# A table of crystals that contain silicon and their density, mean nearest-neighbour distance and minimum optical phonon frequency

Below you will find 11 crystals that contain silicon, each with its density, mean nearest-neighbour distance and minimum optical phonon frequency. These numbers were calculated, not measured: the method is GFN1-xTB, and the program is tblite 0.8.0.

| crystal | structure | density (g/cm³) | mean nearest-neighbour distance (Å) | min. optical phonon at Γ (cm⁻¹) |
|---|---|---|---|---|
| SiGe2 | fluorite | 4.88 | 2.68 | 120.1 |
| SiSn | wurtzite | 4.43 | 2.61 | 25.2 |
| Si4GeSn3 | Cm | 4.42 | 2.49 | -35.4 |
| Si3Ge13 | P3m1 | 4.47 | 2.49 | 28.4 |
| SiGe3 | P2/m | 4.31 | 2.47 | 53.8 |
| Si3Sn | Pmn2_1 | 3.49 | 2.43 | 40.4 |
| Si3Ge | P2/m | 2.89 | 2.43 | 67.8 |
| Si3Sn | Pm | 3.48 | 2.43 | 19.3 |
| Si7Ge | Cmm2 | 2.39 | 2.42 | 86.8 |
| Si5Ge5C2 | P3m1 | 3.77 | 2.21 | -48.5 |
| Si6SnC | Cm | 3.19 | 2.21 | 44.4 |

Of all the crystals in the table, SiGe2 has the highest minimum optical phonon frequency, 120.1 cm⁻¹, and Si5Ge5C2 has the lowest, -48.5 cm⁻¹. For this set of crystals, there is no clear link between the minimum optical phonon frequency and the density.

A quick word on reading this table: a negative phonon frequency here stands for an imaginary frequency. It tells us that the structure is not stable in this form.